### Results for crystals that contain zinc: volume per atom, density and formation energy

Here I collect 13 crystals that contain zinc together with their volume per atom, density and formation energy. All values come from my own PBE calculations in VASP 6.6.1.

\begin{tabular}{lrrr}
\hline
crystal & volume per atom (Å³) & density (g/cm³) & formation energy (eV/atom) \\
\hline
MgZnTe2 (P3m1) & 32.0 & 4.5 & -0.655 \\
MgZn5Bi4 (P-42m) & 29.3 & 6.7 & 0.190 \\
ZnHg4S5 (I-4m2) & 25.5 & 6.7 & -0.245 \\
Y2Zn4CoPb4 (Pmm2) & 22.4 & 8.9 & -0.142 \\
Zn3GaAu3Sb (R3m) & 18.9 & 10.7 & -0.054 \\
TiZnSeC (Pmm2) & 17.8 & 4.8 & -0.187 \\
Zn2CdSnO4 (P4mm) & 16.0 & 5.5 & -0.975 \\
Zn11Cd (Pmm2) & 15.7 & 7.3 & 0.039 \\
ZnCu2SnO4 (P-3m1) & 13.7 & 5.7 & -0.839 \\
ZnNi (P4/mmm) & 12.1 & 8.5 & -0.251 \\
ZnSnO3 (R-3) & 11.9 & 6.5 & -1.505 \\
ScZn2Al2InO8 (Pm) & 11.4 & 4.9 & -2.376 \\
Mg3Zn2O5 (R-3m) & 9.8 & 4.8 & -2.154 \\
\hline
\end{tabular}

Broadly, I see formation energy and volume per atom rising and falling together here, in the sense that a higher formation energy tends to come with a larger volume per atom. Not every pair fits. For Zn11Cd and MgZnTe2 the formation energy is 0.039 eV/atom and -0.655 eV/atom, the volume per atom 15.7 Å³ and 32.0 Å³, so Zn11Cd has the smaller volume per atom in spite of its higher formation energy.